Below are the defect formation energy and gap between filled and empty levels of 8 point defects in crystals that contain sulfur. None of these numbers comes from experiment. They were all calculated in GPAW 26.7.0 at the PBEsol level.

\begin{tabular}{lrrrr}
\hline
crystal & crystal structure & defect & defect formation energy (eV) & gap between filled and empty levels (eV) \\
\hline
Zn5CdS6 & P3m1 & S vacancy (site 1 of 6), cell of 35 atoms & 3.80 & 1.6 \\
MgZn2SeS2 & P3m1 & Se interstitial, cell of 25 atoms & 2.15 & 1.6 \\
Zn2SeS & R3m & S-on-Se antisite, cell of 28 atoms & -0.36 & 1.5 \\
Zn6Te3Se2S & Pm & Se interstitial, cell of 25 atoms & 1.60 & 1.0 \\
Cd4SeS3 & P3m1 & Se-on-S antisite (site 2 of 3), cell of 32 atoms & 0.17 & 0.7 \\
Ge2TeS & Cm & Ge-on-Te antisite, −2\% biaxial strain in the (100) plane, cell of 36 atoms & 1.24 & 0.0 \\
K3Na3B2S6 & P-1 & Na vacancy (8-fold site), cell of 27 atoms & 3.01 & 0.0 \\
Tl3SbS3 & R3m & S-on-Sb antisite, cell of 28 atoms & 1.79 & 0.0 \\
\hline
\end{tabular}

Start with the extremes. The S vacancy in Zn5CdS6 has the highest defect formation energy in the table, at 3.80 eV. The S-on-Se antisite in Zn2SeS has the lowest, at −0.36 eV. In this table, knowing the defect formation energy of a crystal tells you little about its gap between filled and empty levels. The two are not clearly linked. The mean defect formation energy is 0.89 eV for the 4 crystals that contain selenium. It is 2.46 eV for the others in the table.